### Table of change in volume per atom, distance to the site's neighbours and substitution energy for bromine-doped crystals that contain selenium

Using UPET, I obtained the change in volume per atom, distance to the site's neighbours and substitution energy of 11 bromine-doped crystals that contain selenium at the PET-OMAD-S level. These calculated values are listed in the table.

| crystal | crystal structure | defect | change in volume (%) | mean distance to neighbours (Å) | substitution energy (eV) |
|---|---|---|---|---|---|
| PdSbSe | P2_13 | Br-doped, cell of 24 atoms | 1.142 | 2.7381 | 0.419 |
| BaScCuSe3 | Cmcm | Br-doped, cell of 36 atoms | 0.896 | 2.7762 | 0.391 |
| Ni3Se4 | C2/m | Br-doped, cell of 28 atoms | 0.961 | 2.5290 | 0.295 |
| Cu3Se2 | Cmm2 | Br-doped, cell of 30 atoms | 1.507 | 2.7934 | 0.115 |
| PdTeSe | P3m1 | Br-doped, cell of 27 atoms | 1.207 | 2.6836 | 0.032 |
| ZnCdSeS | P3m1 | Br-doped, cell of 36 atoms | 0.479 | 2.7401 | -0.013 |
| ZnGeSeC | R3m | Br-doped, cell of 28 atoms | 0.831 | 2.5486 | -0.044 |
| TlMo6Se8 | R-3 | Br-doped, cell of 30 atoms | 0.811 | 2.5502 | -0.263 |
| In2Se3 | P6_1 | Br-doped, cell of 30 atoms | 0.561 | 2.9390 | -0.369 |
| CdPbTeSe | R3m | Br-doped, cell of 28 atoms | 0.067 | 3.1717 | -0.957 |
| Cd3TeSe2 | P-3m1 | Br-doped, cell of 24 atoms | -0.298 | 3.0056 | -1.173 |

I observe a general tendency for the substitution energy to be higher in crystals whose change in volume per atom is larger, with some exceptions. I find a departure from this tendency in Br-doped PdTeSe and Br-doped BaScCuSe3. The change in volume per atom is 1.207 % for Br-doped PdTeSe and 0.896 % for Br-doped BaScCuSe3, so it is larger for Br-doped PdTeSe, yet the substitution energy of Br-doped PdTeSe, 0.032 eV, is lower than the 0.391 eV of Br-doped BaScCuSe3. The substitution energy ranges from -1.173 eV for Br-doped Cd3TeSe2 to 0.419 eV for Br-doped PdSbSe. Averaged over the 3 crystals that contain cadmium, the substitution energy is -0.714 eV. For the other crystals the mean is 0.072 eV.